Calculated elastic constant C44 and volume per atom for crystals of space group R3m

The table below lists 7 crystals of space group R3m. For each crystal it gives the elastic constant C44 and volume per atom. All values were calculated with PET-OMat-S in UPET.

| crystal | C44 (GPa) | volume per atom (Å³) |
|---|---|---|
| GaInSbAs | 22.9 | 30.2 |
| W3Mo4 | 15.7 | 16.4 |
| Cr3PO7 | 48.2 | 12.0 |
| ScGaIn3N5 | 46.6 | 15.0 |
| HfVMoC2 | 96.6 | 12.1 |
| FeNi2Pt | 71.4 | 12.6 |
| Ga2In2Sb3As | 20.2 | 31.5 |

Now compare the volume per atom with the elastic constant C44. Crystals with a larger volume per atom mostly have a lower elastic constant C44. This is a tendency, not a strict rule. Take GaInSbAs and W3Mo4 as a counterexample. Their volume per atom values are 30.2 Å³ and 16.4 Å³. Their elastic constant C44 values are 22.9 GPa and 15.7 GPa. So GaInSbAs has the larger volume per atom, but its elastic constant C44 is higher. Some crystals contain indium. There are 3 of them. On average, their elastic constant C44 is 29.9 GPa. For the others, the average is 58.0 GPa. The elastic constant C44 is highest for HfVMoC2. Its value is 96.6 GPa. The elastic constant C44 is lowest for W3Mo4. Its value is 15.7 GPa. The volume per atom hardly differs between Cr3PO7 (12.0 Å³) and HfVMoC2 (12.1 Å³). The elastic constant C44 differs clearly: 48.2 GPa for Cr3PO7, 96.6 GPa for HfVMoC2.